**Crystals that contain germanium: calculated Young's modulus and band gap**

The following table reports calculated Young's modulus and band gap for 18 crystals that contain germanium, obtained with PBE in the unnamed code.

```json
[
  {"crystal": "Pt4SiGe", "structure": "Cmmm", "Young's modulus (GPa)": 165, "band gap (eV)": 0.00},
  {"crystal": "HfGeO4", "structure": "P2_1/c", "Young's modulus (GPa)": 269, "band gap (eV)": 2.38},
  {"crystal": "Ni2PdRuSi2Ge2", "structure": "Pm", "Young's modulus (GPa)": 200, "band gap (eV)": 0.00},
  {"crystal": "Hf2GeO6", "structure": "C2", "Young's modulus (GPa)": 25, "band gap (eV)": 4.32},
  {"crystal": "WMoSi3Ge", "structure": "Amm2", "Young's modulus (GPa)": 401, "band gap (eV)": 0.00},
  {"crystal": "Ge3SnTe2Se2", "structure": "Pm", "Young's modulus (GPa)": 47, "band gap (eV)": 0.33},
  {"crystal": "Ge3SnTe2S2", "structure": "Pm", "Young's modulus (GPa)": 40, "band gap (eV)": 0.65},
  {"crystal": "Ge2SiN4", "structure": "P2_1/m", "Young's modulus (GPa)": 234, "band gap (eV)": 2.63},
  {"crystal": "SiGe4SnN8", "structure": "P1", "Young's modulus (GPa)": 230, "band gap (eV)": 1.35},
  {"crystal": "Na2CdGe", "structure": "F-43m", "Young's modulus (GPa)": 35, "band gap (eV)": 0.00},
  {"crystal": "Si2Ge2SnC", "structure": "P3m1", "Young's modulus (GPa)": 70, "band gap (eV)": 0.00},
  {"crystal": "HfSiGe2O8", "structure": "Pmmm", "Young's modulus (GPa)": 294, "band gap (eV)": 1.37},
  {"crystal": "Zn2Ge2As3P", "structure": "C2", "Young's modulus (GPa)": 99, "band gap (eV)": 0.24},
  {"crystal": "Si3GeO8", "structure": "C2", "Young's modulus (GPa)": 61, "band gap (eV)": 4.65},
  {"crystal": "ZrHfGe2O8", "structure": "C222", "Young's modulus (GPa)": 152, "band gap (eV)": 2.78},
  {"crystal": "Ni2SiGe", "structure": "Pmc2_1", "Young's modulus (GPa)": 180, "band gap (eV)": 0.00},
  {"crystal": "Si5GeC6", "structure": "P3m1", "Young's modulus (GPa)": 414, "band gap (eV)": 1.76},
  {"crystal": "Ge7Sn", "structure": "P-43m", "Young's modulus (GPa)": 94, "band gap (eV)": 0.00}
]
```

Separating the 5 crystals that contain oxygen from the rest gives mean values of the band gap of 3.10 eV and 0.54 eV, respectively. Within this set, the Young's modulus and the band gap show no clear relation to each other.

As is usual for PBE, the calculated band gaps are expected to be smaller than measured ones.